Calculated Fermi velocity and lattice parameter c for crystals of space group P6/mmm that contain boron

For 9 crystals of space group P6/mmm that contain boron I computed the Fermi velocity and lattice parameter c using LDA as implemented in GPAW 26.7.0. The values are collected below.

```
crystal  mean Fermi velocity (×10⁵ m/s)  c (Å)
YB2                                5.90   3.79
LuB2                               6.89   3.62
MgB2                               8.48   3.46
ScB2                               6.04   3.45
WB2                                7.52   3.30
NbB2                               8.55   3.27
MoB2                               6.69   3.26
TaB2                               9.21   3.26
VB2                                5.11   2.97
```

The highest Fermi velocity here belongs to TaB2, at 9.21 ×10⁵ m/s. At the other end is VB2, with 5.11 ×10⁵ m/s. There is no clear tendency linking the lattice parameter c to the Fermi velocity among these crystals. The Fermi velocity grows steadily along VB2 5.11 ×10⁵ m/s, NbB2 8.55 ×10⁵ m/s, TaB2 9.21 ×10⁵ m/s.